## Crystals that contain cobalt: net spin moment per atom and density of states near the Fermi level

The numbers below are calculated, not measured: net spin moment per atom and density of states near the Fermi level for 8 crystals that contain cobalt, obtained with PBEsol in SIESTA. Before these calculations, the structures had been relaxed with a different method, PBE. The mean atomic mass column needs no calculation at all, since the formula fixes it.

| crystal | structure | mean atomic mass (u) | net moment per atom (μB) | DOS within 0.2 eV of the Fermi level (states/eV per atom) |
|---|---|---|---|---|
| MnCo2Si | Heusler | 50 | 1.2 | 0.3 |
| Al4Co | R-3m | 33 | 0.1 | 0.5 |
| Al3Co | R-3m | 35 | 0.1 | 0.5 |
| BaCoCO2 | P4/mmm | 48 | 0.2 | 0.7 |
| Fe2CoNi | Pmmm | 57 | 1.9 | 1.0 |
| MnFeCo2 | Immm | 57 | 2.2 | 1.0 |
| Fe2Co3Pt2 | I4/mmm | 97 | 1.6 | 1.1 |
| CoPt | CsCl type | 127 | 1.2 | 1.7 |

Among the 3 crystals that contain iron, the mean net spin moment per atom is 1.9 μB. The remaining crystals give 0.6 μB. Mean atomic mass and net spin moment per atom broadly move in the same direction in this set: a higher mean atomic mass tends to come with a larger net spin moment per atom. Compare CoPt with Fe2CoNi. Although CoPt has the higher mean atomic mass, 127 u against 57 u, its net spin moment per atom of 1.2 μB is smaller than that of Fe2CoNi, 1.9 μB.